The table covers 10 point defects in crystals that contain tungsten. Its columns give the change in volume per atom, density of states near the Fermi level and distance to the site's neighbours. Every value comes from a calculation with rev-vdW-DF2 in VASP.

```
crystal    crystal structure                                                              defect  change in volume (%)  DOS within 0.4 eV of the Fermi level (states/eV per atom)  mean distance to neighbours (Å)
W3MoTe6S2                 Pm                                                            16.7% Cl                 -2.85                                                      0.284                           2.6731
NbWTe2S2               P-6m2                                                             12.5% P                 -0.97                                                      0.559                           2.4671
TaWTe4                 P-6m2                                          Fe-doped, cell of 24 atoms                 -0.93                                                      0.557                           2.6508
NbWSe2S2               P-6m2                                          Br-doped, cell of 24 atoms                  0.18                                                      0.468                           2.6406
TaWTe2Se2               P3m1  Br-doped, +2% biaxial strain in the (0001) plane, cell of 24 atoms                  0.28                                                      0.278                           2.7597
WMo3Te8                   Pm                                          Sb-doped, cell of 24 atoms                 -2.13                                                      0.356                           2.7614
NbWSe4                 P-3m1                                          Cr-doped, cell of 36 atoms                 -0.53                                                      0.424                           2.4806
ZrWTeSe3               P-3m1                                                              25% In                  0.15                                                      0.302                           2.7465
TiWTe2Se2              P-6m2                                                             12.5% P                 -1.74                                                      0.638                           2.4526
HfWTe3S                 P3m1                                          Ta-doped, cell of 24 atoms                 -1.45                                                      0.492                           2.5149
```

For Sb-doped WMo3Te8, the distance to the site's neighbours is 2.7614 Å. No other crystal here reaches that. At the other end stands TiWTe2Se2 with 12.5% P, with 2.4526 Å. Crystals with a higher density of states near the Fermi level mostly have a smaller distance to the site's neighbours. Fe-doped TaWTe4 and Cr-doped NbWSe4 break the tendency. With 0.557 states/eV per atom, the density of states near the Fermi level of Fe-doped TaWTe4 is higher than the 0.424 states/eV per atom of Cr-doped NbWSe4. Its distance to the site's neighbours, 2.6508 Å, is larger than the 2.4806 Å of Cr-doped NbWSe4. Split the table in two. The 3 crystals that contain niobium average 2.5294 Å in distance to the site's neighbours. The others average 2.6513 Å.